Crystals that contain cadmium: volume per atom, minimum direct gap and formation energy

The table lists the volume per atom, minimum direct gap and formation energy of 9 crystals that contain cadmium, all calculated with PBEsol in SIESTA 5.4.2.

```
crystal    structure  volume per atom (Å³)  minimum direct gap (eV)  formation energy (eV/atom)
CdTe          P6_422                  30.9                    0.341                      -0.254
CdSnS2           R3m                  28.4                    1.302                      -0.452
CsCd4As3      P4/mmm                  26.7                    0.187                      -0.263
CdBr2       fluorite                  26.4                    1.365                      -0.945
BaCd2P2        P-3m1                  24.8                    0.883                      -0.650
Zn4CdSe4S       Imm2                  23.3                    1.293                      -0.617
MgZnCd2O4       Amm2                  14.0                    0.452                      -1.579
CdPdO2          Pmna                  14.0                    0.944                      -0.813
ScInCdO4         R3m                  13.8                    1.248                      -2.279
```

The formation energy ranges from -2.279 eV/atom for ScInCdO4 to -0.254 eV/atom for CdTe. Taken over the whole table, a higher formation energy is mostly found together with a larger volume per atom.

An exception is CdBr2 against Zn4CdSe4S: CdBr2 has the larger volume per atom of the two (26.4 Å³ against 23.3 Å³), yet its formation energy of -0.945 eV/atom is lower than that of Zn4CdSe4S (-0.617 eV/atom). Consider CdPdO2 and ScInCdO4: the volumes per atom are nearly equal, 14.0 Å³ and 13.8 Å³, but the formation energies are -0.813 eV/atom and -2.279 eV/atom.